For 11 crystals that contain caesium, the formation energy, volume per atom and density were calculated at the MS2 level using VASP 6.6.1. The results are collected in the following table. Note on the columns: the mean atomic mass is obtained from the formula, not from the calculations.

| crystal | formation energy (eV/atom) | volume per atom (Å³) | mean atomic mass (u) | density (g/cm³) |
|---|---|---|---|---|
| CsRbNa2Be2F8 (P3) | -3.0259 | 17.1 | 31.0 | 3.009 |
| CsSnBrCl2 (P4/mmm) | -1.4412 | 36.1 | 80.5 | 3.698 |
| CsCdCl3 (cubic perovskite) | -1.5730 | 29.2 | 70.3 | 3.998 |
| CsSnI2Br (P4/mmm) | -1.1575 | 45.0 | 117.1 | 4.320 |
| Cs2PtGe2 (P-3m1) | -0.0182 | 45.0 | 121.2 | 4.469 |
| CsCdBr3 (cubic perovskite) | -1.3812 | 34.1 | 97.0 | 4.729 |
| CsCdI3 (cubic perovskite) | -1.0994 | 42.3 | 125.2 | 4.917 |
| Cs2PtC2 (P-3m1) | -0.0056 | 29.1 | 97.0 | 5.525 |
| CsCdF3 (cubic perovskite) | -2.4492 | 18.1 | 60.5 | 5.549 |
| CsLuS2 (R-3m) | -1.9217 | 27.3 | 93.0 | 5.648 |
| CsK3Au4 (Im-3m) | -0.0385 | 32.6 | 129.8 | 6.611 |

The highest formation energy in the table belongs to Cs2PtC2, with -0.0056 eV/atom. The lowest belongs to CsRbNa2Be2F8, with -3.0259 eV/atom. As a rule, though not without exception, a crystal with a higher mean atomic mass also has a higher formation energy.

An exception: CsCdI3 has a higher mean atomic mass than Cs2PtC2 (125.2 u and 97.0 u), but the formation energy of CsCdI3, -1.0994 eV/atom, is lower than that of Cs2PtC2, -0.0056 eV/atom. Consider CsCdF3 -2.4492 eV/atom, CsCdCl3 -1.5730 eV/atom, CsCdBr3 -1.3812 eV/atom, CsCdI3 -1.0994 eV/atom. Only one element is exchanged, each time for the next one down the group, and the formation energy rises every time.